This table covers 8 crystals of three elements. For each crystal it gives the density and volume per atom. The values come from calculations with PBE, run in VASP 6.6.1.

\begin{tabular}{lrr}
\hline
crystal & density (g/cm³) & volume per atom (Å³) \\
\hline
Mg3ZnS4 (I-42m) & 2.5 & 22.35 \\
Al3NiPd2 (P-3m1) & 7.1 & 13.80 \\
Sc2H3F3 (P-4m2) & 2.0 & 15.88 \\
Nb2PdSe5 (Immm) & 6.3 & 22.80 \\
Na4BI (F-43m) & 2.1 & 29.98 \\
Nd2Y2Cl (Cmmm) & 4.0 & 42.18 \\
Ga2SiS (Pmmm) & 2.6 & 31.71 \\
Ti2BeH6 (Fm-3m) & 3.3 & 6.15 \\
\hline
\end{tabular}

No clear link between the density and the volume per atom appears in this table. Density equals the mean atomic mass in u divided by the volume per atom in Å³. This ratio times 1.6605 is the density in g/cm³. The volume per atom ranges from 6.15 Å³ for Ti2BeH6 to 42.18 Å³ for Nd2Y2Cl.